Minimum direct gap, ionisation energy, electron affinity and energy above the bulk for a set of sheets that contain oxygen

Here we look at 15 sheets that contain oxygen. Their minimum direct gap, ionisation energy, electron affinity and energy above the bulk were calculated in GPAW with PBE+D3(BJ), and the table below shows the results.

| crystal | form | minimum direct gap (eV) | ionisation energy (eV) | electron affinity (eV) | energy above the bulk (J/m²) |
|---|---|---|---|---|---|
| AlClO | 2 layers | 6.05 | 7.86 | 2.02 | 0.2 |
| YIO | single layer | 3.96 | 6.23 | 2.71 | 0.3 |
| BiIO | 3 layers | 1.87 | 6.28 | 4.73 | 0.3 |
| Ge2CO2 | 4 layers | 1.47 | 7.57 | 6.09 | 0.4 |
| NiPtO4 | single layer | 0.62 | 7.33 | 6.71 | 0.4 |
| SnPbO2 | 4 layers | 1.62 | 3.43 | 2.66 | 0.4 |
| PtO2 | 3 layers | 1.97 | 6.93 | 5.50 | 0.5 |
| TeO2 | single layer | 2.59 | 5.97 | 3.42 | 0.5 |
| Sb2Te2O | single layer | 0.90 | 4.55 | 3.75 | 0.6 |
| Mg2H2O3 | 3 layers | 2.82 | 3.83 | 1.01 | 0.6 |
| SbPO4 | 2 layers | 4.21 | 6.48 | 2.41 | 0.6 |
| LaBiS2O | single layer | 0.86 | 5.13 | 4.27 | 0.7 |
| AsPO4 | 3 layers | 4.22 | 8.67 | 4.59 | 0.9 |
| AlHO2 | 2 layers | 4.46 | 5.72 | 1.26 | 1.1 |
| Hg6Si2O7 | single layer | 2.26 | 5.62 | 3.37 | 1.2 |

Crystals with a larger electron affinity tend to have a smaller minimum direct gap. You can see an exception in AsPO4 and SnPbO2: AsPO4 has the larger electron affinity of the two, 4.59 eV compared with 2.66 eV, and still its minimum direct gap (4.22 eV) is larger than that of SnPbO2 (1.62 eV). Another counterexample is found in PtO2 and Sb2Te2O, since PtO2 has the larger electron affinity of the two (5.50 eV, compared with 3.75 eV for Sb2Te2O) and yet its minimum direct gap, 1.97 eV, is larger than the 0.90 eV of Sb2Te2O. As for the minimum direct gap, the two ends of the range are marked by AlClO with 6.05 eV and by NiPtO4 with 0.62 eV. In electron affinity, YIO and SnPbO2 hardly differ (2.71 eV against 2.66 eV). In minimum direct gap, however, they do: 3.96 eV for YIO, 1.62 eV for SnPbO2.